The volume per atom, formation energy, density and maximum zone-centre phonon frequency without LO shift of crystals that contain germanium compared

In the table that follows, each of 10 crystals that contain germanium is listed with its volume per atom, formation energy, density and maximum zone-centre phonon frequency without LO shift, as calculated in MACE 0.3.16 with MACE-MPA-0.

| crystal | volume per atom (Å³) | formation energy (eV/atom) | density (g/cm³) | max. phonon at Γ, no LO shift (cm⁻¹) |
|---|---|---|---|---|
| Si5Ge2PbC4 (R3) | 14.9 | 0.32 | 5.01 | 572.08 |
| NiGe (CsCl type) | 13.2 | −0.05 | 8.29 | 143.43 |
| Ge2SeS (R-3m) | 21.4 | −0.20 | 4.96 | 194.96 |
| Ni3IrGe4 (P2_1/m) | 14.4 | −0.31 | 9.52 | 261.39 |
| CoPt5Si5Ge (Pm) | 14.3 | −0.53 | 12.11 | 366.71 |
| SrGeSe3 (R32) | 28.3 | −0.68 | 4.66 | 200.29 |
| Ge3Sn9O16 (C222) | 15.7 | −1.59 | 5.81 | 546.47 |
| La3GeN3O2 (Fmm2) | 14.9 | −1.88 | 6.98 | 741.40 |
| TiGe2O6 (C222) | 18.0 | −2.24 | 2.96 | 913.51 |
| Sc2GeSnO6 (R3) | 12.8 | −2.50 | 4.88 | 593.48 |

Broadly speaking, the crystals with a higher maximum zone-centre phonon frequency without LO shift are those with a lower formation energy, though the link is a tendency rather than a rule. A case that runs against it is Si5Ge2PbC4, whose maximum zone-centre phonon frequency without LO shift of 572.08 cm⁻¹ exceeds the 200.29 cm⁻¹ of SrGeSe3, while its formation energy of 0.32 eV/atom is higher than the value for SrGeSe3, −0.68 eV/atom.